# Table of Poisson's ratios, crystals that contain selenium

The table lists Poisson's ratios for 10 crystals that contain selenium, calculated with PET-MAD-S 1.6+D3(BJ) in UPET. Unlike the other columns, mean atomic mass is fixed by the formula.

| crystal | structure | Poisson's ratio | mean atomic mass (u) |
|---|---|---|---|
| Rb4B4Se5S7 | P1 | 0.299 | 50.22 |
| Zn2Cd3Se2S3 | R3m | 0.356 | 72.21 |
| Ga2Se5 | C2/m | 0.221 | 76.33 |
| AlCd2AgSe4 | I-42m | 0.365 | 84.44 |
| ZrHf2Se3S3 | P3m1 | 0.216 | 86.81 |
| Mg2HgTe2Se | Imm2 | 0.357 | 97.23 |
| Bi2Sb2Te2Se3S | Cm | 0.268 | 118.57 |
| W4Te3Se5 | Cm | 0.241 | 126.08 |
| Bi4Se3SI4 | Pm | 0.293 | 134.37 |
| Bi2Sb2Te5Se | R3m | 0.270 | 137.85 |

Poisson's ratio and mean atomic mass show no clear relation in this table. The highest Poisson's ratio in the table belongs to AlCd2AgSe4 (0.365), the lowest to ZrHf2Se3S3 (0.216).